Table of surface energy and mean nearest-neighbour distance for films that contain aluminium

Calculated values of surface energy and mean nearest-neighbour distance are given below for 14 films that contain aluminium. All were obtained with PET-MAD-S 1.6 in UPET.

\begin{tabular}{lrrrr}
\hline
crystal & crystal structure & film & surface energy (J/m²) & mean nearest-neighbour distance (Å) \\
\hline
TaAlRu2(110) & P4/mmm & 6.6 Å & 2.8 & 2.604 \\
Al3Ru2(101) & I4/mmm & 9.0 Å & 2.7 & 2.495 \\
Al2InN3(11-20) & P3m1 & 4.9 Å & 1.9 & 1.864 \\
HfAl2(10-10) & P6\_3/mmc & 13.5 Å & 1.9 & 2.725 \\
TiAl2(001) & I4\_1/amd & 12.0 Å & 1.7 & 2.726 \\
Al2CuPt(001) & P2\_1 & 4.8 Å & 1.3 & 2.458 \\
AlCu(10-10) & R-3m & 4.0 Å & 1.3 & 2.469 \\
Al4Cu(010) & Immm & 7.7 Å & 1.2 & 2.652 \\
AlAg(11-20) & WC type & 7.4 Å & 1.0 & 2.708 \\
Al3CuAg(11-20) & P3m1 & 6.3 Å & 1.0 & 2.537 \\
Al2Ga3P5(11-20) & R3m & 7.7 Å & 0.9 & 2.331 \\
Ga3AlAs4(010) & Cm & 9.9 Å & 0.6 & 2.434 \\
Al2SbAs(11-20) & P3m1 & 10.4 Å & 0.6 & 2.492 \\
InAlSb2(11-20) & R3m & 6.7 Å & 0.6 & 2.693 \\
\hline
\end{tabular}

Nearly equal values of the mean nearest-neighbour distance are found for TiAl2(001) and InAlSb2(11-20) (2.726 Å, 2.693 Å), but the surface energy is clearly different (1.7 J/m² against 0.6 J/m²). A clear connection between the mean nearest-neighbour distance and the surface energy is not apparent in these data.